## Calculated values: density, volume per atom and band gap of crystals that contain oxygen

Each of the 15 crystals that contain oxygen below is given with its density, volume per atom and band gap. These were calculated with r2SCAN+rVV10 in the unnamed plane-wave code.

\begin{tabular}{lrrrr}
\hline
crystal & structure & density (g/cm³) & volume per atom (Å³) & band gap (eV) \\
\hline
La2SnPbO2 & P4mm & 7.5 & 23.508 & 0.00 \\
Zn6WO8 & Fm-3m & 7.3 & 10.709 & 0.00 \\
Ba5SrGaBiO2 & Pmm2 & 5.8 & 30.902 & 0.00 \\
In2CdGeO4 & P-3m1 & 6.6 & 14.996 & 0.00 \\
MoGeO2 & R-3m & 7.2 & 11.630 & 0.00 \\
SrTiAl2O6 & P4/mmm & 4.9 & 9.735 & 0.55 \\
WO3 & P6/mmm & 6.5 & 14.863 & 0.97 \\
Pb4SO3 & Pm & 8.5 & 22.075 & 2.02 \\
SrLi2Nb2O7 & I4/mmm & 4.8 & 11.602 & 2.05 \\
ZrTi3O8 & Cmmm & 4.6 & 10.932 & 2.34 \\
Pb3SeO6 & Cmcm & 7.1 & 18.657 & 2.43 \\
Zn4SiGeSn2O12 & R3 & 6.6 & 10.001 & 2.53 \\
YIO & P4/nmm & 5.4 & 23.583 & 3.86 \\
ZrO2 & Pca2\_1 & 6.0 & 11.305 & 4.40 \\
ZrHf3O8 & I-42m & 9.5 & 11.039 & 5.02 \\
\hline
\end{tabular}

Knowing the band gap of a crystal here says little about its volume per atom. The table can be split by whether the crystals contain zirconium. The 3 that do have a mean band gap of 3.92 eV. The others have a mean of 1.20 eV.